# Films with (110) faces that contain nickel: surface energy, maximum atomic spin moment and mean nearest-neighbour distance

Calculations with PBEsol in VASP 6.6.1 gave the surface energy, maximum atomic spin moment and mean nearest-neighbour distance of 10 films with (110) faces that contain nickel. The table below shows the results.

```
crystal        crystal structure    film  surface energy (J/m²)  max. spin moment of an atom (μB)  mean nearest-neighbour distance (Å)
Co3Ni(110)                P4/mmm   3.4 Å                  2.792                              1.81                               2.3346
CoNi(110)                 P4/mmm  10.3 Å                  2.785                              1.89                               2.3859
Fe3Ni2(110)                 C2/m  11.3 Å                  2.580                              2.73                               2.3866
FeNi5(110)                  Pmmm   4.0 Å                  2.285                              2.85                               2.3894
MnAlNi2(110)             Heusler   4.0 Å                  2.043                              3.65                               2.4130
FeCoNi(110)                 I4mm   5.2 Å                  2.753                              2.90                               2.4134
MnNi(110)              CsCl type   8.1 Å                  2.015                              3.67                               2.4315
Fe2Ni3Ru(110)             P4/mmm   7.1 Å                  2.743                              2.91                               2.4347
CoNiPd2(110)                Pmm2   4.3 Å                  1.826                              2.00                               2.4393
MnNi2Sb(110)             Heusler   4.2 Å                  1.238                              3.79                               2.4843
```

Co3Ni(110) has the highest surface energy in the table (2.792 J/m²). The lowest belongs to MnNi2Sb(110) (1.238 J/m²). Crystals with a larger mean nearest-neighbour distance mostly have a lower surface energy.

Compare Fe2Ni3Ru(110) and MnAlNi2(110). The mean nearest-neighbour distance is 2.4347 Å for Fe2Ni3Ru(110) and 2.4130 Å for MnAlNi2(110). The surface energy is 2.743 J/m² for Fe2Ni3Ru(110) and 2.043 J/m² for MnAlNi2(110). So Fe2Ni3Ru(110) has the larger mean nearest-neighbour distance but the higher surface energy. The mean surface energy is 1.765 J/m² for the 3 crystals that contain manganese. It is 2.538 J/m² for the rest.